Crystals that contain tin with their calculated density of states near the Fermi level and Fermi velocity

Below are 8 crystals that contain tin with their density of states near the Fermi level and Fermi velocity. The values come from LDA calculations run in Elk. The structures come from an earlier relaxation with PBEsol. No calculation lies behind the mean atomic mass. It follows directly from the formula.

| crystal | structure | DOS within 0.2 eV of the Fermi level (states/eV per atom) | mean atomic mass (u) | mean Fermi velocity (×10⁵ m/s) |
|---|---|---|---|---|
| Si2Sn | P6/mmm | 0.553 | 58.3 | 10.93 |
| CuAgAuSn | F-43m | 0.229 | 121.8 | 10.82 |
| Hg2Sn | antifluorite | 0.363 | 173.3 | 10.68 |
| LiMgPdSn | F-43m | 0.268 | 64.1 | 9.72 |
| Ag2PdSn | Heusler | 0.350 | 110.2 | 9.21 |
| GeSnPb2 | P3m1 | 0.581 | 151.4 | 7.44 |
| HfSn | R-3m | 0.731 | 148.6 | 5.52 |
| Ti2SiSn | P-6m2 | 0.837 | 60.6 | 3.86 |

The Fermi velocity ranges from 3.86 ×10⁵ m/s for Ti2SiSn to 10.93 ×10⁵ m/s for Si2Sn. Crystals with a higher Fermi velocity tend to have a lower density of states near the Fermi level. Not every crystal fits. Si2Sn has the higher Fermi velocity (10.93 ×10⁵ m/s, against 9.72 ×10⁵ m/s for LiMgPdSn) but the higher density of states near the Fermi level (0.553 states/eV per atom, against 0.268 states/eV per atom). The Fermi velocity of Si2Sn is 10.93 ×10⁵ m/s, close to the 10.82 ×10⁵ m/s of CuAgAuSn. The density of states near the Fermi level, however, is 0.553 states/eV per atom for Si2Sn and 0.229 states/eV per atom for CuAgAuSn.